**Results for crystals that contain tin: minimum optical phonon frequency, mean nearest-neighbour distance and maximum zone-centre phonon frequency without LO shift**

For 6 crystals that contain tin, I calculated the minimum optical phonon frequency, mean nearest-neighbour distance and maximum zone-centre phonon frequency without LO shift with PBE, using VASP 6.6.1. The values are collected below.

```
crystal    structure  min. optical phonon at Γ (cm⁻¹)  mean nearest-neighbour distance (Å)  max. phonon at Γ, no LO shift (cm⁻¹)
Zr2SiSnO8      I-4m2                            70.52                                1.857                                901.32
SrSnO3          Cmcm                            86.43                                2.197                                623.66
MgSnP2          P3m1                            65.76                                2.507                                373.90
SiSn            P3m1                            47.41                                2.545                                434.92
GeSnS2          R-3m                           -93.10                                2.789                                225.14
SnPbCl4         R-3m                           -32.03                                3.020                                169.63
```

There is a general tendency for the mean nearest-neighbour distance to be smaller in crystals whose maximum zone-centre phonon frequency without LO shift is higher, with some departures. Compare SiSn with MgSnP2. The maximum zone-centre phonon frequency without LO shift is 434.92 cm⁻¹ for SiSn and 373.90 cm⁻¹ for MgSnP2, so it is higher for SiSn, yet the mean nearest-neighbour distance of SiSn, 2.545 Å, is larger than the 2.507 Å of MgSnP2. The mean nearest-neighbour distance ranges from 1.857 Å for Zr2SiSnO8 to 3.020 Å for SnPbCl4.

In the table above, negative phonon frequencies denote imaginary frequencies. An imaginary frequency indicates that the structure is not stable in this form.